Calculated data: work function and density of states near the Fermi level of 8 films that contain aluminium. Method: LDA. Program: SIESTA. The crystal structures come from an earlier relaxation with r2SCAN.

| crystal | crystal structure | film | work function (eV) | DOS within 0.2 eV of the Fermi level (states/eV per atom) |
|---|---|---|---|---|
| AlRh3(0001) | P6_3/mmc | 6.5 Å | 5.008 | 1.35 |
| AlNiCu(110) | I4mm | 8.2 Å | 4.946 | 0.50 |
| Al6NiCuPt2(11-20) | P3m1 | 8.3 Å | 4.776 | 0.35 |
| Al6Cu3Ir(11-20) | P3m1 | 4.1 Å | 4.594 | 0.48 |
| AlCuAg2(010) | Cm | 7.4 Å | 4.327 | 0.36 |
| NbAlNi2(110) | Heusler | 6.3 Å | 4.205 | 0.96 |
| SrAl4(100) | I4/mmm | 8.8 Å | 3.445 | 0.42 |
| Ti2AlO5(001) | Cmcm | 9.7 Å | 3.355 | 0.51 |

The highest density of states near the Fermi level is that of AlRh3(0001), at 1.35 states/eV per atom. The lowest density of states near the Fermi level is that of Al6NiCuPt2(11-20), at 0.35 states/eV per atom. Work function says little about density of states near the Fermi level in this set. No clear pattern shows. The 4 crystals that contain copper have a mean density of states near the Fermi level of 0.42 states/eV per atom. The others have a mean density of states near the Fermi level of 0.81 states/eV per atom.